Crystals that contain zinc, static permittivity, electronic permittivity and effective hole mass

For 11 crystals that contain zinc I calculated the static permittivity, electronic permittivity and effective hole mass with PBEsol, running the calculations in the unnamed plane-wave code. The table lists the results.

```
crystal       structure  static relative permittivity  electronic relative permittivity  hole mass (mₑ)
MgZn4S5            Imm2                             9                              5.65            0.41
MgZnSe2          Pmc2_1                             9                              5.87            0.38
Zn3Be2SeS4          R3m                             9                              6.05            0.41
Zn2SeS             P3m1                            10                              6.71            0.31
ZnGa2Se4            I-4                            11                              8.02            0.27
ScZn2Al2InO8       C2/m                            12                              4.09            1.52
Zn2GeSnO6            R3                            16                              4.68            2.20
MgZnO2             R-3m                            17                              4.10            1.15
Zn4SiGe3O12          R3                            19                              4.62            2.37
ZnMoO4           I4_1/a                            24                              5.59            3.13
ZnSiO3              R3c                            24                              4.06            1.99
```

Of all the crystals here, ZnMoO4 has the largest effective hole mass (3.13 mₑ) and ZnGa2Se4 the smallest effective hole mass (0.27 mₑ). Crystals with a larger effective hole mass mostly have a higher static permittivity as well. This does not hold for MgZn4S5 and ZnGa2Se4: MgZn4S5 has the larger effective hole mass of the two, 0.41 mₑ against 0.27 mₑ, and still the lower static permittivity, 9 against 11. I split the table into the 6 crystals that contain oxygen and the others. The mean effective hole mass is 2.06 mₑ for the first group and 0.36 mₑ for the second.

Whether each of these crystals can be made is not something these calculations can tell. A few exist only on paper.